**Values of density of states near the Fermi level and work function for films with (010) faces**

Listed below are 10 films with (010) faces with their density of states near the Fermi level and work function. All values were computed with RPBE using GPAW. The geometries were taken from a prior relaxation with PBEsol.

| crystal | crystal structure | film | DOS within 0.2 eV of the Fermi level (states/eV per atom) | work function (eV) |
|---|---|---|---|---|
| WMoSi4(010) | Cmmm | 3.9 Å | 1.10 | 4.354 |
| WMo(010) | Cmmm | 8.9 Å | 0.81 | 4.546 |
| ZrTiSi4(010) | Amm2 | 5.4 Å | 0.75 | 4.274 |
| MnFeCo2B4(010) | – | 8 Å, Mn at the surface | 0.68 | 4.397 |
| TiWSi4(010) | Amm2 | 5.0 Å | 0.55 | 4.559 |
| CoB(010) | – | 11 Å, B at the surface | 0.53 | 4.893 |
| InPt4Sb(010) | C2/m | 4.0 Å | 0.52 | 4.614 |
| TiIrO4(010) | Cmmm | 12.9 Å | 0.46 | 5.826 |
| LiB2C4(010) | Amm2 | 7.9 Å | 0.45 | 5.759 |
| PdPtSi2(010) | Pmn2_1 | 16.7 Å | 0.37 | 4.765 |

- Crystals with a larger work function tend to have a lower density of states near the Fermi level.
- An exception is TiIrO4(010): its work function is larger than that of PdPtSi2(010) (5.826 eV against 4.765 eV), yet its density of states near the Fermi level is higher (0.46 states/eV per atom against 0.37 states/eV per atom).
- Pair with matching work function but differing density of states near the Fermi level: WMoSi4(010) (4.354 eV, 1.10 states/eV per atom) and MnFeCo2B4(010) (4.397 eV, 0.68 states/eV per atom).